Crystals that contain boron: computed volume per atom and density

The following volume per atom and density of 13 crystals that contain boron were calculated with VASP 6.6.1 at the PBE level. The mean atomic mass needs no calculation of the crystal and is derived from the formula alone.

| crystal | structure | volume per atom (Å³) | density (g/cm³) | mean atomic mass (u) |
|---|---|---|---|---|
| B3N2 | P4/mbm | 11.27 | 1.8 | 12.09 |
| LiB2 | Imma | 7.39 | 2.1 | 9.52 |
| B2F3 | R-3m | 11.64 | 2.2 | 15.72 |
| B4C3 | P6_3/m | 7.87 | 2.4 | 11.32 |
| SiBN2 | Pna2_1 | 9.98 | 2.8 | 16.73 |
| AlB2N3 | I-4m2 | 7.39 | 3.4 | 15.10 |
| Ba3B2 | Pm-3m | 37.78 | 3.8 | 86.72 |
| Ti2B3 | P-3m1 | 10.76 | 4.0 | 25.63 |
| B4AsN3 | I-42m | 7.74 | 4.3 | 20.02 |
| In3B2H3 | I4/mmm | 13.90 | 5.5 | 46.14 |
| InBAs2 | I-42d | 20.35 | 5.6 | 68.87 |
| Ru4B | Im-3m | 13.92 | 9.9 | 83.02 |
| Ta3B2N | P6mm | 14.51 | 11.0 | 96.41 |

In general, the volume per atom is larger where the mean atomic mass is higher. The tendency does not hold for B4AsN3 and B3N2. With a higher mean atomic mass (20.02 u against 12.09 u), B4AsN3 still has a smaller volume per atom (7.74 Å³ against 11.27 Å³).

Measured volumes are usually slightly smaller than those from PBE, so the calculated densities come out slightly low.